Crystals that contain indium compared by elastic constant C11, elastic constant C44 and elastic constant C33

Each row of the table belongs to one of 10 crystals that contain indium and gives elastic constant C11, elastic constant C44 and elastic constant C33, calculated with vdW-DF-cx in SIESTA 5.4.2.

| crystal | structure | C11 (GPa) | C44 (GPa) | C33 (GPa) |
|---|---|---|---|---|
| GaInSe2 | R3m | 75.5 | 11.2 | 37.5 |
| GaInS2 | P6_3mc | 85.8 | 11.6 | 45.5 |
| GaInS2 | P-6m2 | 88.3 | 12.3 | 45.4 |
| In2CdSe4 | I-4 | 46.0 | 24.5 | 50.0 |
| InP | wurtzite | 106.0 | 24.4 | 123.8 |
| GaIn3Sb2As2 | R3m | 76.5 | 21.4 | 92.7 |
| GaInTe2 | P-6m2 | 66.2 | 12.0 | 41.7 |
| In2CdTe4 | I-4 | 38.0 | 17.7 | 34.6 |
| InSe | R3m | 62.7 | 10.4 | 35.0 |
| Sc2GaInS6 | R3 | 125.5 | 26.5 | 115.4 |

The elastic constant C44 is highest for Sc2GaInS6 (26.5 GPa) and lowest for InSe (10.4 GPa). The elastic constant C44 and the elastic constant C33 tend to rise together: a crystal whose elastic constant C44 is higher usually has a higher elastic constant C33. In2CdTe4 runs against this: its elastic constant C44 is higher than that of GaInS2 (P6_3mc) (17.7 GPa against 11.6 GPa), yet its elastic constant C33, 34.6 GPa, is lower than the 45.5 GPa of GaInS2 (P6_3mc). A clear contrast appears between In2CdSe4 and InP: nearly equal in elastic constant C44 (24.5 GPa, 24.4 GPa), they differ in elastic constant C33 (50.0 GPa, 123.8 GPa).